Results for crystals that contain gallium: heat capacity at 300 K and elastic constant C13

For 13 crystals that contain gallium, the table gives the heat capacity at 300 K and elastic constant C13. These are calculated values, obtained with PET-OMAD-S in UPET 0.3.1.

```
crystal,structure,isobaric heat capacity at 300 K (J/(K·mol of atoms)),C13 (GPa)
AlGa2N3,P3m1,17.1,86.7
ScAlGaN3,P3m1,18.9,91.6
Ga2O3,R-3c,19.1,127.8
Al2GaAsN2,I-4m2,19.4,105.8
SrGaGeH,P3m1,20.0,25.3
CaGaGeH,P3m1,20.3,27.0
GaIn2P3,I-4m2,22.5,53.7
Ga3SbP2,I-4m2,22.8,48.8
GaAlAs2,I-42d,22.8,49.1
Ga2SbP,P-4m2,23.1,45.7
Ga4SbAs3,P3m1,23.6,27.8
GaCuTe2,I-42d,24.2,44.0
GaIn2Sb3,P3m1,24.3,24.9
```

On the whole, a higher heat capacity at 300 K goes with a lower elastic constant C13, but not in every case. Compare Ga2SbP and SrGaGeH. The heat capacity at 300 K is higher for Ga2SbP (23.1 J/(K·mol of atoms) against 20.0 J/(K·mol of atoms)), but the elastic constant C13 of Ga2SbP is higher (45.7 GPa against 25.3 GPa), contrary to the trend. Averaged over the 3 crystals that contain nitrogen, the elastic constant C13 is 94.7 GPa. For the rest of the table it is 47.4 GPa.